Below you find the elastic constant C12 and elastic constant C13 for 11 crystals that contain tin. The numbers are calculated values. We used PET-OMat-S+D3(BJ) in UPET.

| crystal | structure | C12 (GPa) | C13 (GPa) |
|---|---|---|---|
| CdSnS2 | R3m | -6.4 | -2 |
| HfSnS4 | P3m1 | 36.5 | 9 |
| HfSnS4 | P-3m1 | 37.5 | 11 |
| ZrVSnS6 | P3m1 | 34.4 | 13 |
| TiSnSeS3 | P3m1 | 38.7 | 14 |
| HfSn2S6 | R-3 | 38.2 | 16 |
| Ge2Sn2SeS7 | P3m1 | 49.1 | 16 |
| Sn3Se5S | R3 | 37.5 | 19 |
| Cu2SnPbSe4 | I-4 | 42.6 | 43 |
| SiGeSn4C4 | I-4 | 60.6 | 77 |
| SnO2 | rutile | 313.1 | 134 |

- Compare the elastic constant C12 with the elastic constant C13. On the whole, a higher elastic constant C12 comes with a higher elastic constant C13.
- Take TiSnSeS3 and Sn3Se5S. The elastic constant C12 of TiSnSeS3 is higher, 38.7 GPa against 37.5 GPa. But its elastic constant C13 is lower, 14 GPa against 19 GPa.
- The mean elastic constant C13 is 12 GPa for the 8 crystals that contain sulfur. It is 85 GPa for all the others.